Below are minimum direct gap and effective electron mass for 7 crystals that contain yttrium. The values come from mBJ calculations run in VASP. These calculations used structures already relaxed with PBE. The mean atomic mass is not a calculated result. It follows from the formula.

| crystal | minimum direct gap (eV) | electron mass (mₑ) | mean atomic mass (u) |
|---|---|---|---|
| YAgO2 (R-3m) | 3.642 | 0.5 | 57.19 |
| YGaInN3 (I4mm) | 1.281 | 0.1 | 52.58 |
| YScIn2N4 (Pmm2) | 2.377 | 0.3 | 52.44 |
| Y2ScInN4 (I4/mmm) | 1.383 | 0.2 | 49.20 |
| YAl2InN4 (Pm) | 2.638 | 0.3 | 39.21 |
| YScF6 (P-3m1) | 6.594 | 2.2 | 30.98 |
| Y3Si6N11 (P4bm) | 4.192 | 2.1 | 29.47 |

YScF6 has the largest minimum direct gap in the table, 6.594 eV. YGaInN3 has the smallest, 1.281 eV. Crystals with a larger minimum direct gap mostly have a larger effective electron mass as well. Split the table into the 4 crystals that contain indium and the rest. The mean minimum direct gap is 1.920 eV in the first group and 4.809 eV in the second.